For 11 crystals of space group P4/mmm we compute the formation energy and density with PBEsol, using VASP 6.6.1, and collect the results in the table below.

| crystal | formation energy (eV/atom) | density (g/cm³) |
|---|---|---|
| Al7Ga | 0.00 | 3.30 |
| Cs2CdPbBr6 | -1.38 | 4.79 |
| RbMg2TlF6 | -3.06 | 5.61 |
| V2InAgO6 | -1.71 | 6.55 |
| Zr2AuAsO6 | -1.78 | 6.96 |
| BeFeCo2 | -0.13 | 7.77 |
| Nd2FeRhO6 | -2.12 | 7.92 |
| ScPb2PO6 | -1.90 | 8.19 |
| MnFe6Co | 0.03 | 8.60 |
| Fe3Co4Ni5 | -0.04 | 9.12 |
| TaCo6Mo | -0.17 | 11.57 |

Knowing the formation energy of a crystal in this table tells little about its density. The mean density is 9.27 g/cm³ among the 4 crystals that contain cobalt and 6.19 g/cm³ among the others.